**Band gap and ionisation energy, computed for sheets that contain bismuth**

We calculated band gap and ionisation energy for 6 sheets that contain bismuth with LDA, using GPAW 26.7.0 with local orbitals, and put the results in the table below. The geometries come from an earlier relaxation with PBE+D3(BJ).

```
crystal                        form  band gap (eV)  ionisation energy (eV)
Bi2Te3                     2 layers          0.555                     5.0
AgBiP2Se6                  3 layers          1.086                     5.6
BiSb3Te5Se                 2 layers          0.371                     4.9
BiSbTe3     turned 180°, Te over Te          0.624                     5.0
BiSbTeSe2              single layer          0.839                     5.6
BiAsN2F2                   2 layers          2.146                     6.1
```

Roughly speaking, crystals with a larger band gap tend to have a higher ionisation energy too. The 3 crystals that contain antimony have a mean ionisation energy of 5.2 eV, the rest 5.6 eV. BiAsN2F2 has the highest ionisation energy here, 6.1 eV. At the other end is BiSb3Te5Se, with 4.9 eV.